Band gap and ionisation energy in films that contain antimony

This entry lists 10 films that contain antimony together with their band gap and ionisation energy, which I obtained from WC calculations in SIESTA.

| crystal | crystal structure | film | band gap (eV) | ionisation energy (eV) |
|---|---|---|---|---|
| LuScBiSb(11-20) | R3m | 4.3 Å | 0.39 | 4.213 |
| Sn2SbCl(11-20) | R-3m | 4.5 Å | 0.20 | 4.308 |
| NaZnSb(100) | P4/nmm | 8.8 Å | 0.29 | 3.226 |
| SrCuSb(11-20) | P6_3/mmc | 6.7 Å | 0.26 | 3.567 |
| Sn2Sb2Se5(010) | Cm | 11.8 Å | 0.67 | 4.646 |
| In2SbAs(11-20) | R3m | 8.9 Å | 0.78 | 4.678 |
| CdSb(001) | Pbca | 8.5 Å | 0.64 | 4.444 |
| MgGeSb2(11-20) | P3m1 | 4.4 Å | 0.85 | 5.013 |
| AlInSbN(11-20) | P3m1 | 3.9 Å | 1.51 | 4.992 |
| AlInSbN3(100) | – | 10 Å, Sb at the surface | 1.92 | 4.899 |

As a rule, a larger band gap goes with a higher ionisation energy in this table. An exception I find is NaZnSb(100), whose band gap (0.29 eV) is larger than that of Sn2SbCl(11-20) (0.20 eV) while its ionisation energy (3.226 eV) is lower than that of Sn2SbCl(11-20) (4.308 eV).